We report calculated elastic constant C11 and shear modulus for 16 crystals of three elements. Calculations used SevenNet-l3i5+D3(BJ) in SevenNet.

| crystal | C11 (GPa) | shear modulus (GPa) |
|---|---|---|
| AlGaO3 (R32) | 399 | 112.56 |
| ZrGeO4 (I4_1/amd) | 349 | 80.33 |
| Zr2GeO6 (P-3m1) | 314 | 65.52 |
| YGaO3 (R32) | 278 | 61.83 |
| ScInO3 (R3c) | 275 | 65.72 |
| Ga2InN3 (P6_3mc) | 258 | 71.61 |
| YInO3 (R32) | 248 | 55.72 |
| ScInO3 (R3m) | 240 | 55.02 |
| YPdSb (half-Heusler) | 139 | 34.80 |
| MoTeSe (P-6m2) | 118 | 16.31 |
| AlNO4 (I-4) | 93 | 22.47 |
| Ga3InS4 (P3m1) | 89 | 12.84 |
| GaNO4 (I-4) | 85 | 19.25 |
| Mg7Se2S5 (I-4m2) | 85 | 16.77 |
| HgCdSe2 (P6_3mc) | 64 | 11.06 |
| CdPb2I6 (P3m1) | 26 | 5.42 |

Among the listed crystals, elastic constant C11 is highest for AlGaO3 (399 GPa) and lowest for CdPb2I6 (26 GPa). The data show a general trend of shear modulus rising with elastic constant C11. Compared with Ga2InN3, Zr2GeO6 has a higher elastic constant C11 (314 GPa against 258 GPa), while its shear modulus is lower (65.52 GPa against 71.61 GPa). The elastic constant C11 averages 253 GPa over the 9 entries that contain oxygen and 111 GPa over all other entries.